**Computed change in volume per atom and distance to the site's neighbours for point defects in crystals that contain zinc**

The table lists the change in volume per atom and distance to the site's neighbours of 8 point defects in crystals that contain zinc, calculated with MACE-MPA-0+D3(BJ) in MACE.

| crystal | crystal structure | defect | change in volume (%) | mean distance to neighbours (Å) |
|---|---|---|---|---|
| ZnIn2S4 | R3m | 25% Sb | 6.0 | 2.9343 |
| ZnCdTe2 | R3m | 14.3% Al | -2.0 | 2.6320 |
| ZnIn4CdO8 | F-43m | 12.5% N | 1.2 | 2.1424 |
| Zn2AlCuS4 | I-42m | Ge-doped, cell of 40 atoms | 0.0 | 2.2790 |
| MgZn2Cd3S6 | P3m1 | Al-doped, cell of 36 atoms | -0.4 | 2.3070 |
| MgZn4O5 | R3m | 8.33% Ga | 0.1 | 1.8897 |
| Zn2TeSe | Pm | Sb-doped, cell of 24 atoms | -0.2 | 2.5627 |
| Zn6TeSe3S2 | P3m1 | Sb-doped, cell of 36 atoms | 1.0 | 2.5442 |

The largest change in volume per atom belongs to ZnIn2S4 with 25% Sb (6.0 %), the smallest to ZnCdTe2 with 14.3% Al (-2.0 %). We find no clear link between the distance to the site's neighbours and the change in volume per atom in this set.